The following table covers 14 crystals that contain nickel. The volume per atom, density of states near the Fermi level, formation energy and Fermi velocity given there were calculated in GPAW 26.7.0 with LDA.

| crystal | volume per atom (Å³) | DOS within 0.2 eV of the Fermi level (states/eV per atom) | formation energy (eV/atom) | mean Fermi velocity (×10⁵ m/s) |
|---|---|---|---|---|
| ZnNiPd2 (Pmm2) | 12.846 | 0.95 | −0.1850 | 2.67 |
| Co2NiRh (Pmm2) | 11.050 | 1.11 | 0.0506 | 2.69 |
| NbNiSi (half-Heusler) | 14.384 | 0.90 | −0.4537 | 3.23 |
| CoNiB2 (P4/mmm) | 7.428 | 0.49 | −0.0958 | 3.41 |
| CoNiC2 (P4/mmm) | 7.460 | 0.75 | 1.2584 | 3.81 |
| MnZn2Ni (P4/mmm) | 11.523 | 0.65 | −0.0389 | 3.87 |
| TaNiSi (half-Heusler) | 14.380 | 0.71 | −0.4048 | 3.90 |
| CoNiP2 (P4/mmm) | 10.827 | 0.63 | −0.1676 | 3.96 |
| LuNi2Sn (Heusler) | 15.121 | 0.62 | −0.5616 | 4.04 |
| MnAl2Ni (P4/mmm) | 11.769 | 0.47 | −0.4412 | 4.23 |
| AlNi2Ag (Heusler) | 12.230 | 0.55 | −0.2259 | 5.48 |
| Al2Ni (P-3m1) | 13.159 | 0.37 | −0.3248 | 6.46 |
| NiPtSi (half-Heusler) | 13.907 | 0.57 | −0.2202 | 7.00 |
| MgNiSb (half-Heusler) | 17.430 | 0.45 | −0.4637 | 7.07 |

In the table, MgNiSb has the largest volume per atom and CoNiB2 the smallest volume per atom, with values of 17.430 Å³ and 7.428 Å³ respectively. There is a general tendency for the formation energy to be lower where the volume per atom is larger. For NiPtSi and MnAl2Ni the tendency is reversed. The volume per atom is 13.907 Å³ for NiPtSi and 11.769 Å³ for MnAl2Ni, while the formation energy is −0.2202 eV/atom and −0.4412 eV/atom, so that the formation energy of NiPtSi is higher despite its larger volume per atom. The tendency does not hold for Co2NiRh and CoNiB2 either. Of these two, Co2NiRh has the larger volume per atom (11.050 Å³ versus 7.428 Å³), and yet its formation energy of 0.0506 eV/atom is higher than that of CoNiB2, which is −0.0958 eV/atom. CoNiB2 and CoNiC2 have nearly the same volume per atom (7.428 Å³ and 7.460 Å³) but clearly different values of formation energy (−0.0958 eV/atom and 1.2584 eV/atom). The 4 crystals that contain cobalt have a mean volume per atom of 9.191 Å³, the others one of 13.675 Å³.